For 6 crystals that contain lithium, the table gives the maximum zone-centre phonon frequency without LO shift, minimum optical phonon frequency and density of states near the Fermi level as obtained from revPBE calculations carried out with SIESTA 5.4.2.

```
crystal	structure	max. phonon at Γ, no LO shift (cm⁻¹)	min. optical phonon at Γ (cm⁻¹)	DOS within 0.2 eV of the Fermi level (states/eV per atom)
LiAl2Pd	Heusler	423	179	0.23
Li3Au	Fm-3m	390	171	0.33
Li3Hg	Fm-3m	384	174	0.39
LiAl	Fd-3m	382	269	0.18
LiPd3	Cu3Au type	362	129	1.05
Li3Cd	Fm-3m	344	156	0.45
```

Of the crystals listed, LiPd3 has the highest density of states near the Fermi level, 1.05 states/eV per atom, and LiAl the lowest, 0.18 states/eV per atom. Crystals with a higher density of states near the Fermi level tend to have a lower minimum optical phonon frequency, although the trend is not without exceptions. Li3Hg and Li3Au show that the rule can fail. The density of states near the Fermi level is higher for Li3Hg (0.39 states/eV per atom) than for Li3Au (0.33 states/eV per atom), whereas the minimum optical phonon frequency is higher for Li3Hg (174 cm⁻¹) than for Li3Au (171 cm⁻¹).